**Volume per atom, shear modulus and lattice thermal conductivity at 300 K across crystals that contain arsenic**

For 8 crystals that contain arsenic I calculated the volume per atom, shear modulus and lattice thermal conductivity at 300 K with PET-OMat-S, using UPET. The results are in the table below.

```json
[
  {"crystal": "AlIn5Sb3As3", "structure": "P3m1", "volume per atom (Å³)": 31.91, "shear modulus (GPa)": 20, "lattice thermal conductivity at 300 K (W/(m K))": 5.14},
  {"crystal": "InAs", "structure": "zinc blende", "volume per atom (Å³)": 29.68, "shear modulus (GPa)": 26, "lattice thermal conductivity at 300 K (W/(m K))": 22.41},
  {"crystal": "AlIn5As3P3", "structure": "P3m1", "volume per atom (Å³)": 26.97, "shear modulus (GPa)": 30, "lattice thermal conductivity at 300 K (W/(m K))": 18.98},
  {"crystal": "GaAlAs2", "structure": "R3m", "volume per atom (Å³)": 23.68, "shear modulus (GPa)": 40, "lattice thermal conductivity at 300 K (W/(m K))": 33.93},
  {"crystal": "Al2InAsP2", "structure": "I-4m2", "volume per atom (Å³)": 23.45, "shear modulus (GPa)": 38, "lattice thermal conductivity at 300 K (W/(m K))": 27.14},
  {"crystal": "Al3As2P", "structure": "I-4m2", "volume per atom (Å³)": 22.61, "shear modulus (GPa)": 42, "lattice thermal conductivity at 300 K (W/(m K))": 45.30},
  {"crystal": "ZrCoAs", "structure": "half-Heusler", "volume per atom (Å³)": 16.57, "shear modulus (GPa)": 83, "lattice thermal conductivity at 300 K (W/(m K))": 18.84},
  {"crystal": "AlBAsN", "structure": "R3m", "volume per atom (Å³)": 12.68, "shear modulus (GPa)": 97, "lattice thermal conductivity at 300 K (W/(m K))": 118.22}
]
```

Crystals with a larger volume per atom mostly have a lower shear modulus, though not in every case. One exception is GaAlAs2: its volume per atom is larger than that of Al2InAsP2 (23.68 Å³ against 23.45 Å³), yet its shear modulus is higher (40 GPa against 38 GPa).